Calculations with PBE+D3(BJ) in GPAW 26.7.0 gave the band gap, electron affinity and ionisation energy of 11 films that contain indium. The table shows the results. These calculations start from structures relaxed beforehand with PBE.

```json
[
  {"crystal": "GaInAsN(11-20)", "crystal structure": "R3m", "film": "7.4 Å", "band gap (eV)": 0.222, "electron affinity (eV)": 4.3, "ionisation energy (eV)": 4.48},
  {"crystal": "InP(10-10)", "crystal structure": "wurtzite", "film": "10.9 Å", "band gap (eV)": 1.027, "electron affinity (eV)": 4.1, "ionisation energy (eV)": 5.11},
  {"crystal": "Ga2InSb2P(11-20)", "crystal structure": "P3m1", "film": "8.7 Å", "band gap (eV)": 0.912, "electron affinity (eV)": 3.7, "ionisation energy (eV)": 4.65},
  {"crystal": "InCuSe2(110)", "crystal structure": "I-42d", "film": "6.2 Å", "band gap (eV)": 0.888, "electron affinity (eV)": 4.1, "ionisation energy (eV)": 4.96},
  {"crystal": "InSb(110)", "crystal structure": "zinc blende", "film": "9.4 Å", "band gap (eV)": 0.714, "electron affinity (eV)": 3.9, "ionisation energy (eV)": 4.57},
  {"crystal": "AlInP2(11-20)", "crystal structure": "R3m", "film": "4.0 Å", "band gap (eV)": 2.082, "electron affinity (eV)": 3.7, "ionisation energy (eV)": 5.76},
  {"crystal": "InN(110)", "crystal structure": "zinc blende", "film": "10.7 Å", "band gap (eV)": 0.429, "electron affinity (eV)": 4.8, "ionisation energy (eV)": 5.19},
  {"crystal": "GaInSbP(11-20)", "crystal structure": "P3m1", "film": "8.5 Å", "band gap (eV)": 0.968, "electron affinity (eV)": 3.7, "ionisation energy (eV)": 4.71},
  {"crystal": "In2SbP(110)", "crystal structure": "–", "film": "9 Å, P at the surface", "band gap (eV)": 0.524, "electron affinity (eV)": 4.3, "ionisation energy (eV)": 4.78},
  {"crystal": "In3SbAsP(11-20)", "crystal structure": "P3m1", "film": "8.9 Å", "band gap (eV)": 0.825, "electron affinity (eV)": 4.0, "ionisation energy (eV)": 4.86},
  {"crystal": "In3As2P(11-20)", "crystal structure": "P3m1", "film": "6.5 Å", "band gap (eV)": 0.639, "electron affinity (eV)": 4.3, "ionisation energy (eV)": 4.94}
]
```

There is an inverse trend between the band gap and the electron affinity. Crystals with a larger band gap mostly show a smaller electron affinity. An exception is InP(10-10). Its band gap of 1.027 eV is larger than the 0.714 eV of InSb(110). Its electron affinity of 4.1 eV is larger than the 3.9 eV of InSb(110). A mean band gap of 0.997 eV holds for the 7 crystals that contain phosphorus. The other crystals have a mean band gap of 0.563 eV. The band gap is largest for AlInP2(11-20), at 2.082 eV. It is smallest for GaInAsN(11-20), at 0.222 eV.